# Point defects in crystals that contain sulfur, outward shift of the neighbours, gap between filled and empty levels and maximum shift of a host atom

For 13 point defects in crystals that contain sulfur I computed the outward shift of the neighbours, gap between filled and empty levels and maximum shift of a host atom using PBE+D3(BJ) as implemented in VASP. The values are collected below.

<table>
<tr><th>crystal</th><th>crystal structure</th><th>defect</th><th>mean outward shift of neighbours (Å)</th><th>gap between filled and empty levels (eV)</th><th>max. shift of a host atom (Å)</th></tr>
<tr><td>In4TeSe2S</td><td>R3m</td><td>S-on-In antisite (site 1 of 4), cell of 32 atoms</td><td>0.00</td><td>0.00</td><td>0.7</td></tr>
<tr><td>ZrSnS4</td><td>P3m1</td><td>S vacancy (site 1 of 4), cell of 23 atoms</td><td>0.01</td><td>0.46</td><td>0.7</td></tr>
<tr><td>Hf2Sn2Se5S3</td><td>Pm</td><td>S vacancy (site 3 of 3), cell of 23 atoms</td><td>0.07</td><td>0.00</td><td>0.5</td></tr>
<tr><td>Sb4S4I3Br</td><td>Pm</td><td>S vacancy (site 1 of 4), cell of 23 atoms</td><td>-0.16</td><td>1.48</td><td>0.5</td></tr>
<tr><td>ZrHf3S8</td><td>P-3m1</td><td>S vacancy (site 2 of 4), cell of 35 atoms</td><td>0.32</td><td>0.00</td><td>0.3</td></tr>
<tr><td>WMoTe2S2</td><td>P3m1</td><td>W vacancy, cell of 23 atoms</td><td>-0.03</td><td>0.00</td><td>0.3</td></tr>
<tr><td>W2Mo2Se5S3</td><td>P3m1</td><td>Se-on-W antisite (next to 3 S and 3 Se), cell of 36 atoms</td><td>0.13</td><td>0.00</td><td>0.2</td></tr>
<tr><td>Sb4SeS5</td><td>Cm</td><td>Sb vacancy (site 4 of 4), cell of 29 atoms</td><td>0.02</td><td>0.00</td><td>0.2</td></tr>
<tr><td>GaInS2</td><td>R3m</td><td>Ga-on-In antisite, cell of 28 atoms</td><td>-0.16</td><td>0.98</td><td>0.2</td></tr>
<tr><td>HfPtSe3S</td><td>Pm</td><td>S-on-Pt antisite, cell of 24 atoms</td><td>0.02</td><td>0.18</td><td>0.1</td></tr>
<tr><td>W2SeS3</td><td>P3m1</td><td>Se vacancy, cell of 23 atoms</td><td>-0.06</td><td>0.44</td><td>0.1</td></tr>
<tr><td>Mo2Te2SeS</td><td>P3m1</td><td>Se-on-Te antisite (site 1 of 2), cell of 24 atoms</td><td>-0.03</td><td>0.17</td><td>0.0</td></tr>
<tr><td>Mo2Se3S</td><td>P3m1</td><td>S vacancy, −1% biaxial strain in the (0001) plane, cell of 23 atoms</td><td>-0.03</td><td>0.14</td><td>0.0</td></tr>
</table>

As a rule, a larger outward shift of the neighbours goes with a smaller gap between filled and empty levels in this table. An exception I find is the S-on-Pt antisite in HfPtSe3S, whose outward shift of the neighbours (0.02 Å) is larger than that of the W vacancy in WMoTe2S2 (-0.03 Å) while its gap between filled and empty levels (0.18 eV) is larger than that of the W vacancy in WMoTe2S2 (0.00 eV). For the 8 entries that contain selenium, the mean gap between filled and empty levels comes to 0.12 eV, compared with 0.58 eV for all others.